Computed net spin moment per atom and density of states near the Fermi level of crystals of four elements

Listed here are 6 crystals of four elements together with their net spin moment per atom and density of states near the Fermi level. The calculations used vdW-DF as implemented in SIESTA 5.4.2. Before these calculations, all structures had been relaxed with PBE+D3(BJ). Mean atomic masses come straight from the formulas, not from the calculations.

```
crystal            net moment per atom (μB)  DOS within 0.2 eV of the Fermi level (states/eV per atom)  mean atomic mass (u)
ScCuAsCl (R3m)                         0.00                                                        0.9                 54.72
TiReSe2S2 (P-6m2)                      0.12                                                        0.7                 76.02
VWSe2S2 (P-6m2)                        0.11                                                        0.4                 76.14
ReWSe2S2 (P-6m2)                       0.00                                                        0.5                 98.69
VPt2Te2Se4 (C2/m)                      0.19                                                        0.5                112.47
ReWTeSe3 (P3m1)                        0.03                                                        0.5                122.43
```

No clear trend links density of states near the Fermi level to net spin moment per atom in this set.